## Overview of the calculated mean nearest-neighbour distance and formation energy of crystals that contain titanium

Calculations with vdW-DF-cx, carried out in SIESTA, provided the mean nearest-neighbour distance and formation energy of the 10 crystals that contain titanium given in the table.

```
crystal       structure  mean nearest-neighbour distance (Å)  formation energy (eV/atom)
TiNbO4             Cmmm                               1.9867                      -3.008
ZrTiPb2O6          P4mm                               2.0650                      -2.647
ZrTiPb2O6          Pmm2                               2.0633                      -2.638
TiCl4              P2/c                               2.2555                      -1.896
TiBr4              P2/c                               2.4199                      -1.606
TiWN2              Pmm2                               2.1454                      -1.459
ZrTi3Si3Ge           Pm                               2.5284                      -0.796
Rb2Ti2Au2PN3       Fmm2                               2.1577                      -0.570
TiPd3Si3Ge           Pm                               2.5076                      -0.452
TiAl3            I4/mmm                               2.7166                      -0.403
```

Where the formation energy is higher, the mean nearest-neighbour distance is mostly larger too. This trend is not followed by TiWN2 and TiCl4. For TiWN2, the formation energy is -1.459 eV/atom and the mean nearest-neighbour distance is 2.1454 Å, while for TiCl4 they are -1.896 eV/atom and 2.2555 Å. Thus the formation energy of TiWN2 is higher, but its mean nearest-neighbour distance is smaller. The mean nearest-neighbour distance ranges from 1.9867 Å for TiNbO4 to 2.7166 Å for TiAl3.